Table of volume per atom and density for crystals of space group Amm2 that contain silicon

We calculate the volume per atom and density of 12 crystals of space group Amm2 that contain silicon with PET-OMAD-S, using UPET, and collect the results below. The formula alone sets the mean atomic mass, so this column is not a calculated result.

| crystal | mean atomic mass (u) | volume per atom (Å³) | density (g/cm³) |
|---|---|---|---|
| CoMoSi | 61 | 12.0 | 8.4 |
| Ni2Pd3PtSi3 | 80 | 13.0 | 10.2 |
| PdPtSi | 110 | 14.1 | 13.0 |
| W2SiGe3 | 102 | 14.5 | 11.7 |
| ZrTiSi4 | 42 | 15.1 | 4.6 |
| Ti3Nb3Si4 | 53 | 15.2 | 5.8 |
| ZrTaSi2 | 82 | 16.5 | 8.3 |
| YNbSi4 | 49 | 16.8 | 4.9 |
| Si15C | 27 | 18.5 | 2.4 |
| Si5Ge3 | 45 | 20.9 | 3.6 |
| Si5Sn3 | 62 | 24.9 | 4.1 |
| Si5Pb3 | 95 | 26.5 | 6.0 |

In general, where the density is higher, the volume per atom is smaller. Si5Pb3 and ZrTiSi4 go the other way. Si5Pb3 has the higher density, 6.0 g/cm³ against 4.6 g/cm³, and still its volume per atom is larger, 26.5 Å³ against 15.1 Å³. Density is mean atomic mass divided by volume per atom. For Si5Pb3 the mean atomic mass is 95 u, against 42 u for ZrTiSi4, and this is enough to make Si5Pb3 the denser crystal although its volume per atom is larger. The tendency also fails for PdPtSi relative to CoMoSi. The density of PdPtSi is higher, at 13.0 g/cm³ against 8.4 g/cm³, but its volume per atom is larger, at 14.1 Å³ against 12.0 Å³. The heavier atoms of PdPtSi explain why it is denser than CoMoSi despite the larger volume per atom. Its mean atomic mass is 110 u, compared with 61 u for CoMoSi, and density is mean atomic mass divided by volume per atom. Si5Pb3 tops the table in volume per atom with 26.5 Å³. CoMoSi sits at the bottom with 12.0 Å³. Down the group, the volume per atom grows steadily: Si5Ge3 20.9 Å³, Si5Sn3 24.9 Å³, Si5Pb3 26.5 Å³.